Crystals that contain zinc: formation energy and volume per atom

Here we collect the formation energy and volume per atom of 11 crystals that contain zinc. The values come from calculations with vdW-DF-C09, run in SIESTA 5.4.2. The formula alone gives the mean atomic mass. No calculation is needed for it.

```json
[
  {"crystal": "Zn3CuO4 (Pm-3m)", "formation energy (eV/atom)": -1.49, "mean atomic mass (u)": 40, "volume per atom (Å³)": 9.489},
  {"crystal": "MgZnO2 (P4/mmm)", "formation energy (eV/atom)": -2.29, "mean atomic mass (u)": 30, "volume per atom (Å³)": 9.651},
  {"crystal": "Zn2GeO4 (spinel)", "formation energy (eV/atom)": -1.69, "mean atomic mass (u)": 38, "volume per atom (Å³)": 10.492},
  {"crystal": "ZnHgO2 (P3m1)", "formation energy (eV/atom)": -0.97, "mean atomic mass (u)": 74, "volume per atom (Å³)": 14.321},
  {"crystal": "Zn3Ag5 (Amm2)", "formation energy (eV/atom)": -0.07, "mean atomic mass (u)": 92, "volume per atom (Å³)": 15.466},
  {"crystal": "Li2ZnSnS4 (I-42m)", "formation energy (eV/atom)": -1.02, "mean atomic mass (u)": 41, "volume per atom (Å³)": 21.118},
  {"crystal": "Zn2SeS (Cm)", "formation energy (eV/atom)": -0.74, "mean atomic mass (u)": 60, "volume per atom (Å³)": 21.391},
  {"crystal": "ZnAg2SnS4 (I-42m)", "formation energy (eV/atom)": -0.46, "mean atomic mass (u)": 66, "volume per atom (Å³)": 22.818},
  {"crystal": "MgZn5Te3S3 (P31m)", "formation energy (eV/atom)": -0.63, "mean atomic mass (u)": 69, "volume per atom (Å³)": 24.107},
  {"crystal": "MgZn2Te3 (I-4m2)", "formation energy (eV/atom)": -0.43, "mean atomic mass (u)": 90, "volume per atom (Å³)": 30.744},
  {"crystal": "Zn2CdTe3 (I-4m2)", "formation energy (eV/atom)": -0.26, "mean atomic mass (u)": 104, "volume per atom (Å³)": 31.025}
]
```

Zn3Ag5 has the highest formation energy in the table, -0.07 eV/atom. MgZnO2 has the lowest, -2.29 eV/atom. The mean atomic mass and the formation energy tend to rise together. A higher mean atomic mass usually goes with a higher formation energy. ZnHgO2 and ZnAg2SnS4 go against this trend. ZnHgO2 has the higher mean atomic mass of the two, 74 u against 66 u. Yet its formation energy is lower: -0.97 eV/atom against -0.46 eV/atom. The 4 crystals that contain oxygen have a mean formation energy of -1.61 eV/atom. The others have a mean of -0.52 eV/atom.